This section treats 16 crystals of space group R3. The table gives their lattice parameter c and minimum optical phonon frequency, each computed with SevenNet-l3i5+D3(BJ) in SevenNet 0.13.0.

| crystal | c (Å) | min. optical phonon at Γ (cm⁻¹) |
|---|---|---|
| MgTi2NiO6 | 13.87 | 190.1 |
| La5AlO9 | 19.09 | 41.7 |
| MgHf2CdO6 | 14.41 | 106.3 |
| ScAl5N6 | 14.91 | 181.4 |
| KLiNbSbO6 | 13.90 | 100.4 |
| MgCdSn2O6 | 14.48 | 114.3 |
| Zn2GeSnO6 | 13.67 | 112.8 |
| Al3InO6 | 13.36 | 181.4 |
| TiZn2SnO6 | 13.89 | 96.0 |
| Ga3SbO6 | 13.77 | 122.3 |
| ScAl3O6 | 13.26 | 246.1 |
| LaScFeBiO6 | 13.79 | 90.1 |
| Mg2HfTiO6 | 13.98 | 160.8 |
| Y3AlO6 | 14.26 | 154.9 |
| ScGaIn2O6 | 14.30 | 132.9 |
| LiNbAgSbO6 | 13.78 | 83.5 |

In this table the lattice parameter c and the minimum optical phonon frequency show no clear relation. The minimum optical phonon frequency spans a range from 41.7 cm⁻¹ for La5AlO9 to 246.1 cm⁻¹ for ScAl3O6. A near match in lattice parameter c between MgTi2NiO6 (13.87 Å) and LaScFeBiO6 (13.79 Å) does not carry over to the minimum optical phonon frequency, which is 190.1 cm⁻¹ for the one and 90.1 cm⁻¹ for the other.